Table of calculated band gaps for crystals of space group P-43m that contain sulfur

We calculated the band gaps of 12 crystals of space group P-43m that contain sulfur using HSE06@PBE as implemented in GPAW 26.7.0, and the results are collected in the following table. Prior to these calculations, all structures were relaxed with PBEsol. Unlike the other columns, the mean atomic mass was obtained from the formula rather than from the calculations.

| crystal | band gap (eV) | mean atomic mass (u) |
|---|---|---|
| Cd4Te3S | 1.3 | 108.1 |
| Cd4TeS3 | 1.5 | 84.2 |
| Cd3HgS4 | 1.6 | 83.3 |
| Zr3HfS8 | 2.1 | 59.1 |
| Na2Cd3S4 | 2.3 | 56.8 |
| Zn4Se3S | 2.5 | 66.3 |
| NbAg3S4 | 2.9 | 68.1 |
| K7LiS4 | 3.3 | 34.1 |
| Rb4GeS4 | 3.4 | 60.3 |
| Na3AsS4 | 3.9 | 34.0 |
| Na3NbS4 | 4.1 | 36.3 |
| Na3TaS4 | 4.4 | 47.3 |

Of all entries, Na3TaS4 shows the largest band gap, 4.4 eV, and Cd4Te3S the smallest, 1.3 eV. A smaller band gap is mostly found in crystals whose mean atomic mass is higher. For NbAg3S4 and Zr3HfS8 the tendency does not hold. With 68.1 u, the mean atomic mass of NbAg3S4 is higher than the 59.1 u of Zr3HfS8, yet its band gap, 2.9 eV, is larger than 2.1 eV. An additional exception appears for Rb4GeS4 and Na2Cd3S4, where the higher mean atomic mass belongs to Rb4GeS4 (60.3 u, as opposed to 56.8 u) even though the band gap of Rb4GeS4 is larger (3.4 eV compared with 2.3 eV). The 4 crystals that contain cadmium have a mean band gap of 1.7 eV, while the remaining ones average 3.3 eV.